# Point defects in crystals that contain barium, calculated substitution energy and density of states near the Fermi level

Below are substitution energy and density of states near the Fermi level of 11 point defects in crystals that contain barium. All values were calculated with HSE06 in the unnamed plane-wave code.

| crystal | crystal structure | defect | substitution energy (eV) | DOS within 0.4 eV of the Fermi level (states/eV per atom) |
|---|---|---|---|---|
| Ba2Nb5O9 | P4/mmm | Ta-doped, cell of 32 atoms | 0.0 | 0.118 |
| BaGa6Ir | P4/mmm | La-doped, cell of 32 atoms | -1.0 | 0.302 |
| BaZnPdSb2 | P4/nmm | Pb-doped, cell of 30 atoms | 0.5 | 0.219 |
| BaCu6As2 | P4/mmm | P-doped, cell of 36 atoms | -0.1 | 0.167 |
| BaSi2 | P6/mmm | K-doped, cell of 36 atoms | 1.6 | 0.451 |
| Ba5Ga5Sn | P-6m2 | Y-doped, cell of 33 atoms | 0.2 | 0.304 |
| Ba2IrO4 | I4/mmm | S-doped, cell of 35 atoms | 1.8 | 0.278 |
| Ba2MgGa7 | P-4m2 | Ag-doped, cell of 40 atoms | 0.2 | 0.257 |
| Ba3Zn2Au2P4 | P-3m1 | Ag-doped, cell of 44 atoms | 0.5 | 0.055 |
| BaZnSnSb2 | Cmc2_1 | Se-doped, cell of 30 atoms | -0.6 | 0.140 |
| BaMgAgGe2 | I-4m2 | In-doped, cell of 45 atoms | 0.3 | 0.234 |

No clear trend links the density of states near the Fermi level to the substitution energy in these crystals.

All defects are neutral, and their energies are for atoms exchanged with the pure elements.